Calculations with TPSS in Quantum ESPRESSO have given us the minimum direct gaps of 12 crystals of four elements, which are set out in the table below. The structures used here were relaxed beforehand with PBE. The column for mean atomic mass is derived from the formulas alone and required no calculation.

```
crystal     structure  minimum direct gap (eV)  mean atomic mass (u)
Cs2Au2IBr5       Fmm2                      0.6                118.62
LiTa2AgO6          R3                      2.5                 57.27
RbLiTa2O6        Amm2                      3.0                 55.03
LaTiTaO6       Pna2_1                      3.2                 51.52
KLiTa2O6          R3m                      2.8                 50.39
BaHfAl2O6         R32                      3.4                 46.58
Sr3HfTi2O9     P4/mmm                      2.3                 45.41
CdHSCl         P6_3mc                      2.8                 45.23
CdHClO         P6_3mc                      2.8                 41.22
Li2TaCo3O8       R-3m                      1.1                 35.69
Li2NbCo3O8       R-3m                      1.0                 29.40
Na7LiB4O10         P1                      4.1                 16.87
```

No consistent trend links the minimum direct gap to the mean atomic mass across these crystals. The largest minimum direct gap in the table belongs to Na7LiB4O10 (4.1 eV), and the smallest to Cs2Au2IBr5 (0.6 eV).